**Crystals of space group P-3m1 that contain oxygen: lattice parameter a and maximum zone-centre phonon frequency without LO shift**

The table below lists 6 crystals of space group P-3m1 that contain oxygen. For each crystal it gives the lattice parameter a and maximum zone-centre phonon frequency without LO shift. All values were calculated with PBEsol in SIESTA 5.4.2.

| crystal | a (Å) | max. phonon at Γ, no LO shift (cm⁻¹) |
|---|---|---|
| ScGaCu2O4 | 3.089 | 744.55 |
| Sr2CaO3 | 3.546 | 473.62 |
| Zr2NbO6 | 3.568 | 565.88 |
| Y2O3 | 3.646 | 508.07 |
| Ba2SrO3 | 3.803 | 413.19 |
| La2O3 | 3.921 | 440.58 |

A pattern appears when we sort by lattice parameter a. As the lattice parameter a becomes larger, the maximum zone-centre phonon frequency without LO shift mostly becomes lower. Some crystals may break the pattern. Not every crystal follows this trend. Compare Zr2NbO6 with Sr2CaO3. Zr2NbO6 has the larger lattice parameter a of the two, 3.568 Å against 3.546 Å. Yet its maximum zone-centre phonon frequency without LO shift is higher, 565.88 cm⁻¹ against 473.62 cm⁻¹.